### Computed net spin moment per atom and mean nearest-neighbour distance, single layers

This table gives calculated net spin moment per atom and mean nearest-neighbour distance of 8 single layers. The calculations were done with r2SCAN in VASP.

| crystal | net moment per atom (μB) | mean nearest-neighbour distance (Å) |
|---|---|---|
| V2Br3F3 | 0.500 | 2.19 |
| TiCl3 | 0.250 | 2.42 |
| V2Br3Cl3 | 0.500 | 2.44 |
| VI3 | 0.500 | 2.76 |
| MgFeI2BrCl | 0.667 | 2.65 |
| Cr2I3Br3 | 0.750 | 2.60 |
| TiF3 | 0.250 | 1.99 |
| VS2 | 0.336 | 2.35 |

Most crystals with a larger mean nearest-neighbour distance also have a larger net spin moment per atom, with some exceptions. The trend does not always hold. TiCl3 has a larger mean nearest-neighbour distance than V2Br3F3 (2.42 Å against 2.19 Å), yet its net spin moment per atom is smaller: 0.250 μB compared with 0.500 μB.